Computed formation energy and lattice parameter a for crystals with the rock-salt structure

The table we put together listed the formation energy and lattice parameter a of 10 crystals with the rock-salt structure, all calculated with PBEsol in the unnamed plane-wave code.

| crystal | formation energy (eV/atom) | a (Å) |
|---|---|---|
| NiCl | 0.01 | 4.852 |
| SrO | -2.81 | 5.122 |
| PbTe | -0.37 | 6.443 |
| NiI | 0.07 | 5.338 |
| AlSb | 0.02 | 5.692 |
| NaSb | 0.27 | 6.153 |
| GeTe | -0.09 | 5.908 |
| PdSe | -0.23 | 5.197 |
| SnTe | -0.29 | 6.289 |
| InS | -0.46 | 5.586 |

Between formation energy and lattice parameter a we found no clear relation in this table.